**Calculated Poisson's ratio, effective electron mass and Debye temperature of crystals that contain silver**

For each of 17 crystals that contain silver, Poisson's ratio, effective electron mass and Debye temperature are given. These were obtained with PBEsol, run in VASP.

```json
[
  {"crystal": "Cs2AgBiI5Br (I4mm)", "Poisson's ratio": 0.333, "electron mass (mₑ)": 0.211, "elastic Debye temperature (K)": 124},
  {"crystal": "NbAg3Te3Se (R3m)", "Poisson's ratio": 0.285, "electron mass (mₑ)": 1.019, "elastic Debye temperature (K)": 153},
  {"crystal": "CaMgGaAgSe4 (I-4)", "Poisson's ratio": 0.414, "electron mass (mₑ)": 0.164, "elastic Debye temperature (K)": 161},
  {"crystal": "RbAg3Cl4 (Pm-3m)", "Poisson's ratio": 0.378, "electron mass (mₑ)": 0.277, "elastic Debye temperature (K)": 171},
  {"crystal": "LiAg3Cl4 (Pm-3m)", "Poisson's ratio": 0.407, "electron mass (mₑ)": 0.272, "elastic Debye temperature (K)": 179},
  {"crystal": "ScInAg2S4 (P2/m)", "Poisson's ratio": 0.402, "electron mass (mₑ)": 0.329, "elastic Debye temperature (K)": 181},
  {"crystal": "Cs2InAgBrCl5 (I4mm)", "Poisson's ratio": 0.332, "electron mass (mₑ)": 0.236, "elastic Debye temperature (K)": 181},
  {"crystal": "Li2Ag2BrCl3 (R3m)", "Poisson's ratio": 0.374, "electron mass (mₑ)": 0.342, "elastic Debye temperature (K)": 197},
  {"crystal": "AlAgSeS (I2_12_12_1)", "Poisson's ratio": 0.411, "electron mass (mₑ)": 0.169, "elastic Debye temperature (K)": 200},
  {"crystal": "Cs2AlAgF6 (Fm-3m)", "Poisson's ratio": 0.391, "electron mass (mₑ)": 0.524, "elastic Debye temperature (K)": 204},
  {"crystal": "Mg2AlAgSe4 (I-42m)", "Poisson's ratio": 0.363, "electron mass (mₑ)": 0.158, "elastic Debye temperature (K)": 227},
  {"crystal": "CaAgTeF (P4/nmm)", "Poisson's ratio": 0.309, "electron mass (mₑ)": 0.215, "elastic Debye temperature (K)": 255},
  {"crystal": "Al2Ag2SeS3 (C2)", "Poisson's ratio": 0.372, "electron mass (mₑ)": 0.187, "elastic Debye temperature (K)": 259},
  {"crystal": "ScAgS2 (P3m1)", "Poisson's ratio": 0.381, "electron mass (mₑ)": 0.816, "elastic Debye temperature (K)": 266},
  {"crystal": "CdCuAgSiS4 (I-4)", "Poisson's ratio": 0.362, "electron mass (mₑ)": 0.168, "elastic Debye temperature (K)": 280},
  {"crystal": "AlGa2Ag3S6 (P31c)", "Poisson's ratio": 0.347, "electron mass (mₑ)": 0.326, "elastic Debye temperature (K)": 300},
  {"crystal": "LiAgH2 (R-3m)", "Poisson's ratio": 0.290, "electron mass (mₑ)": 0.137, "elastic Debye temperature (K)": 311}
]
```

NbAg3Te3Se has the largest effective electron mass in the table, at 1.019 mₑ. LiAgH2 has the smallest, at 0.137 mₑ. No consistent trend links the Debye temperature to the effective electron mass across these crystals.